**Point defects in crystals that contain tantalum and their change in volume per atom and distance to the site's neighbours**

The table below holds 12 point defects in crystals that contain tantalum. Its columns give the change in volume per atom and distance to the site's neighbours. The values come from calculations with SevenNet-l3i5 in SevenNet.

```
crystal	crystal structure	defect	change in volume (%)	mean distance to neighbours (Å)
TaNb6C7	R-3m	16.7% Bi	9.39	2.8976
TaN	NiAs type	P-doped, cell of 36 atoms	2.37	2.3929
TaMoN	P4/nmm	6.25% As	2.14	2.4179
Hf2TaNbC4	C2/m	12.5% Y	1.41	2.3945
Ta2Nb2C3	R3m	Zr-doped, cell of 28 atoms	1.34	2.2658
KLaTa2O6	P4/mmm	F-doped, cell of 30 atoms	1.03	2.1425
TaSi5C6	P3m1	Al-doped, cell of 48 atoms	0.74	2.0032
HfTa2C3	Immm	6.67% B	0.69	2.3013
ZrTa4C5	R-3m	Na-doped, cell of 40 atoms	0.24	2.3886
Ta2NbMo4	Fmm2	25% W	0.03	2.9668
TaNb2VO10	Amm2	25% Ti	-0.68	1.9172
TaNb5Sb6	Cm	8.33% Si	-1.75	2.5924
```

The distance to the site's neighbours does not follow the change in volume per atom in any clear way. Neither rises nor falls with the other. Ta2NbMo4 with 25% W has the largest distance to the site's neighbours here, 2.9668 Å. TaNb2VO10 with 25% Ti has the smallest, 1.9172 Å.